Results for crystals that contain copper: effective hole mass, mean nearest-neighbour distance and minimum direct gap

The table lists the effective hole mass, mean nearest-neighbour distance and minimum direct gap of 9 crystals that contain copper, which we calculate with PBEsol in GPAW.

```
crystal              hole mass (mₑ)  mean nearest-neighbour distance (Å)  minimum direct gap (eV)
HfCd2Cu4SnS8 (Amm2)            0.31                                 2.34                    0.387
Al4Cu4Se7S (Imm2)              0.32                                 2.35                    0.713
ZnCu2SiSe3S (P1)               0.34                                 2.27                    0.842
GaCuI4 (I-4)                   0.76                                 2.58                    1.649
Cs2CuBiF6 (Fm-3m)              1.19                                 2.41                    1.541
Mn2CuBiSe4 (Cm)                1.24                                 2.46                    0.719
AlCuMo2O8 (P2)                 1.49                                 1.85                    0.661
K4CuAgP2 (C2/m)                1.86                                 2.79                    1.181
CsCu2Cl3 (Cmcm)                3.08                                 2.49                    1.911
```

The mean nearest-neighbour distance is largest for K4CuAgP2, at 2.79 Å, and smallest for AlCuMo2O8, at 1.85 Å. The minimum direct gap tends to rise with the mean nearest-neighbour distance: where the mean nearest-neighbour distance is larger, the minimum direct gap is mostly larger too. Al4Cu4Se7S and ZnCu2SiSe3S go against this tendency: Al4Cu4Se7S has the larger mean nearest-neighbour distance (2.35 Å against 2.27 Å), yet its minimum direct gap is smaller, 0.713 eV against 0.842 eV. The mean nearest-neighbour distance of Mn2CuBiSe4 is 2.46 Å and that of CsCu2Cl3 is 2.49 Å, almost the same, yet the minimum direct gap differs clearly, 0.719 eV against 1.911 eV.